# Computed values for crystals of space group P6_3/mcm: lattice parameter c, density and mean nearest-neighbour distance

The lattice parameter c, density and mean nearest-neighbour distance of 13 crystals of space group P6_3/mcm were determined by r2SCAN calculations in the unnamed code and are presented below. The mean atomic mass comes straight from the formula. It is not an output of the calculations.

<table>
<tr><th>crystal</th><th>mean atomic mass (u)</th><th>c (Å)</th><th>density (g/cm³)</th><th>mean nearest-neighbour distance (Å)</th></tr>
<tr><td>Mo5Ge3</td><td>87</td><td>5.12</td><td>9.523</td><td>2.55</td></tr>
<tr><td>W5Ge3</td><td>142</td><td>5.16</td><td>15.485</td><td>2.56</td></tr>
<tr><td>Ta5Ge3</td><td>140</td><td>5.30</td><td>14.038</td><td>2.63</td></tr>
<tr><td>Ti5Ga4</td><td>58</td><td>5.40</td><td>6.019</td><td>2.64</td></tr>
<tr><td>Hf5Ge3</td><td>139</td><td>5.53</td><td>12.157</td><td>2.73</td></tr>
<tr><td>Y5Si3B</td><td>60</td><td>6.39</td><td>4.428</td><td>2.83</td></tr>
<tr><td>Zr5CuPb3</td><td>127</td><td>5.93</td><td>9.636</td><td>2.85</td></tr>
<tr><td>La5Pb3Cl</td><td>150</td><td>6.98</td><td>7.819</td><td>3.25</td></tr>
<tr><td>La5Sb3</td><td>132</td><td>6.67</td><td>6.638</td><td>3.26</td></tr>
<tr><td>La5Pb3Br</td><td>155</td><td>7.05</td><td>7.911</td><td>3.30</td></tr>
<tr><td>La5Sn3</td><td>131</td><td>7.08</td><td>6.283</td><td>3.31</td></tr>
<tr><td>La5Pb3</td><td>165</td><td>7.13</td><td>7.690</td><td>3.33</td></tr>
<tr><td>La5In3</td><td>130</td><td>7.12</td><td>6.179</td><td>3.35</td></tr>
</table>

A rough rule holds in this set. A larger lattice parameter c tends to come with a larger mean nearest-neighbour distance. Treat it as a tendency only. The trend does not hold for every pair. Compare Y5Si3B with Zr5CuPb3. The lattice parameter c of Y5Si3B is 6.39 Å, that of Zr5CuPb3 is 5.93 Å. But the mean nearest-neighbour distance of Y5Si3B is smaller, at 2.83 Å against 2.85 Å. Start with the extremes. La5In3 has the largest mean nearest-neighbour distance in the table, at 3.35 Å. Mo5Ge3 has the smallest, at 2.55 Å.